**The band gap, density, electronic permittivity and static permittivity of crystals that contain oxygen**

This table holds calculated band gap, density, electronic permittivity and static permittivity for 10 crystals that contain oxygen. The method was PBEsol, run in VASP 6.6.1.

| crystal | band gap (eV) | density (g/cm³) | electronic relative permittivity | static relative permittivity |
|---|---|---|---|---|
| TiGeO4 (P-4m2) | 2.0 | 5.26 | 6.4 | 33.53 |
| Zr2HfTiO8 (Imm2) | 2.6 | 6.17 | 5.6 | 62.63 |
| Zr3HfO8 (P-43m) | 4.1 | 7.34 | 5.6 | 38.35 |
| CaPbO3 (R-3) | 1.5 | 6.80 | 4.9 | 12.96 |
| Ga3InCd2O8 (R-3m) | 1.3 | 6.65 | 4.8 | 11.82 |
| ScInO3 (R3m) | 2.2 | 5.39 | 4.7 | 15.60 |
| K2PdO2 (Immm) | 1.3 | 4.26 | 4.3 | 8.35 |
| BaSrMgTeO6 (F-43m) | 2.3 | 6.10 | 3.9 | 19.14 |
| Mg2AlGa3O8 (R-3m) | 3.5 | 4.79 | 3.5 | 9.65 |
| NaLiO (half-Heusler) | 3.0 | 2.23 | 3.1 | 8.79 |

Crystals with a higher static permittivity mostly have a higher electronic permittivity as well. BaSrMgTeO6 and Ga3InCd2O8 break the tendency. With 19.14, the static permittivity of BaSrMgTeO6 is higher than the 11.82 of Ga3InCd2O8. Its electronic permittivity, 3.9, is lower than the 4.8 of Ga3InCd2O8.

The tendency fails for Mg2AlGa3O8 and K2PdO2 too. With 9.65 against 8.35, Mg2AlGa3O8 has the higher static permittivity. Its electronic permittivity, 3.5, is lower than the 4.3 found for K2PdO2. The static permittivity ranges from 8.35 for K2PdO2 to 62.63 for Zr2HfTiO8.